## Computed longitudinal speed of sound, mean nearest-neighbour distance and Young's modulus for a set of crystals that contain nickel

Below are 15 crystals that contain nickel. For each one, LAMMPS 22 Jul 2025 calculations at the EAM level give the longitudinal speed of sound, mean nearest-neighbour distance and Young's modulus shown.

```
crystal	longitudinal speed of sound (km/s)	mean nearest-neighbour distance (Å)	Young's modulus (GPa)
Co3NiCu8Ag4 (P3m1)	4.303	2.569	89.70
CoNi3Pd4 (R3m)	4.765	2.600	145.39
FeNi2Pd2Pt (C2)	4.561	2.611	149.81
CoNiCu (C2)	5.371	2.503	186.40
CoNi2Pd2 (R3m)	4.751	2.580	142.98
Fe4Ni3 (C2/m)	6.037	2.429	213.01
FeCo2Ni4Pt (P-4m2)	4.904	2.495	172.15
Fe2NiPt (Pmm2)	4.256	2.543	123.67
CoNiPdPt (Pm)	4.615	2.602	163.77
Fe3Ni8Pt (Pmmm)	5.001	2.493	173.93
Fe5Ni4AgPt2 (Pmm2)	3.910	2.524	80.96
Co2Ni2Cu3Pd (Pmm2)	4.750	2.517	140.04
FeNiPt2 (Pmmm)	4.161	2.604	152.10
Fe7Ni (Cmmm)	5.733	2.472	190.26
FeCo3Ni4 (P2/m)	5.482	2.497	183.01
```

You can see a tendency for the longitudinal speed of sound to be higher where the Young's modulus is higher. Compare FeNiPt2 and Co2Ni2Cu3Pd: the Young's modulus is 152.10 GPa for FeNiPt2 and 140.04 GPa for Co2Ni2Cu3Pd, while the longitudinal speed of sound is 4.161 km/s and 4.750 km/s. So FeNiPt2 has the higher Young's modulus but a lower longitudinal speed of sound. The mean longitudinal speed of sound is 4.487 km/s for the 7 crystals that contain platinum and 5.149 km/s for the rest. Of all entries, Fe4Ni3 shows the highest longitudinal speed of sound (6.037 km/s) and Fe5Ni4AgPt2 the lowest (3.910 km/s).